Crystals of space group P4/nmm: calculated bulk modulus and elastic constant C44

Calculated values of the bulk modulus and elastic constant C44 for 11 crystals of space group P4/nmm are summarized below. The calculations used PBE as implemented in the unnamed plane-wave code.

```
crystal  bulk modulus (GPa)  C44 (GPa)
SrClF                 46.97      23.78
WO3                  140.44      54.64
ZrGeTe                38.84      46.75
CaClF                 46.40      27.70
TaPO5                119.43      47.30
LaZnSbO               59.15       9.70
ZrSnTe                83.13      52.00
NbPO5                 78.56      34.04
BaClF                 40.87      18.11
NdHS                  73.21      49.45
TaNbN                254.73      88.46
```

The values of the elastic constant C44 span a range between LaZnSbO, at 9.70 GPa, and TaNbN, at 88.46 GPa. A higher elastic constant C44 is mostly accompanied by a higher bulk modulus in this set, though not in every case.

An example that departs from the trend is ZrGeTe. Its elastic constant C44 of 46.75 GPa lies above the 9.70 GPa of LaZnSbO, yet its bulk modulus is lower: 38.84 GPa against 59.15 GPa. The elastic constant C44 falls steadily through the series CaClF 27.70 GPa, SrClF 23.78 GPa, BaClF 18.11 GPa, in which one element moves down its group.